# Crystals of space group P-3m1 and their mean nearest-neighbour distance, density and density of states near the Fermi level

The following table gives the mean nearest-neighbour distance, density and density of states near the Fermi level for 11 crystals of space group P-3m1. Every entry is the result of a PBE+D3(BJ) calculation performed with VASP 6.6.1.

| crystal | mean nearest-neighbour distance (Å) | density (g/cm³) | DOS within 0.2 eV of the Fermi level (states/eV per atom) |
|---|---|---|---|
| Mn2Sb2Te5 | 2.9030 | 6.6 | 0.277 |
| Al2Te3 | 2.7415 | 5.5 | 0.345 |
| TiPb2Se2S4 | 2.6478 | 6.1 | 0.458 |
| LiMo3Se6 | 2.5568 | 7.0 | 0.536 |
| TaSn2S6 | 2.5383 | 5.3 | 0.230 |
| Al2GaInSe6 | 2.5261 | 5.0 | 0.363 |
| LiTa2S4 | 2.4654 | 7.1 | 0.380 |
| AlInP2 | 2.4565 | 3.9 | 0.403 |
| GaCuSeS | 2.3835 | 5.0 | 0.439 |
| TiVS4 | 2.3734 | 3.7 | 0.409 |
| ScBP2 | 2.1598 | 3.5 | 0.466 |

By and large, density and mean nearest-neighbour distance move in the same direction in this table. Consider LiTa2S4 and Al2Te3. The density is 7.1 g/cm³ for LiTa2S4 and 5.5 g/cm³ for Al2Te3, so LiTa2S4 has the higher density. Its mean nearest-neighbour distance, however, is smaller: 2.4654 Å, as against 2.7415 Å. The largest mean nearest-neighbour distance in the table belongs to Mn2Sb2Te5 and the smallest to ScBP2.